**Computed degree of spin polarisation near the Fermi level, density of states near the Fermi level and net spin moment per atom for crystals that contain cobalt**

For 16 crystals that contain cobalt, the table gives the degree of spin polarisation near the Fermi level, density of states near the Fermi level and net spin moment per atom as calculated with SCAN in VASP 6.6.1. All crystal structures were relaxed beforehand with PBEsol. The column of mean atomic mass comes from the formula, not from the calculations.

| crystal | mean atomic mass (u) | degree of spin polarisation (%) | DOS within 0.2 eV of the Fermi level (states/eV per atom) | net moment per atom (μB) |
|---|---|---|---|---|
| Fe6CoPt (Amm2) | 73.64 | 15 | 0.34 | 2.4 |
| Fe6CoPd (Amm2) | 62.55 | 32 | 0.39 | 2.4 |
| Fe5Co2Ni3 (P2/m) | 57.32 | 62 | 0.72 | 1.9 |
| FeCoNi (P3m1) | 57.82 | 73 | 1.00 | 1.8 |
| MnCoGe (P6_3/mmc) | 62.17 | 1 | 0.54 | 1.3 |
| MnCo2Ni5 (Cmmm) | 58.28 | 62 | 0.80 | 1.3 |
| Co2NiPt (C2/m) | 92.91 | 62 | 0.84 | 1.2 |
| Co3Cu2Pt (Cmmm) | 83.16 | 54 | 0.58 | 1.0 |
| CoCu (P4/nmm) | 61.24 | 48 | 0.51 | 0.9 |
| Co2NiGe (Heusler) | 62.30 | 52 | 0.73 | 0.8 |
| CoNiCu (P3m1) | 60.39 | 65 | 0.83 | 0.8 |
| InCo3Au3Sn (Pmm2) | 125.15 | 25 | 0.43 | 0.7 |
| KCoF3 (cubic perovskite) | 31.01 | 100 | 0.92 | 0.6 |
| FeCoB2 (I-4m2) | 34.10 | 43 | 0.30 | 0.5 |
| Co2SiGe (P4/mmm) | 54.65 | 18 | 0.35 | 0.4 |
| FeCoB2 (Pmc2_1) | 34.10 | 47 | 0.31 | 0.3 |

Where the density of states near the Fermi level is higher, the degree of spin polarisation near the Fermi level is mostly higher as well. MnCoGe runs against this tendency: its density of states near the Fermi level is higher than that of FeCoB2 (Pmc2_1) (0.54 states/eV per atom vs. 0.31 states/eV per atom), but its degree of spin polarisation near the Fermi level is lower (1 % vs. 47 %). The degree of spin polarisation near the Fermi level is highest for KCoF3 (100 %) and lowest for MnCoGe (1 %).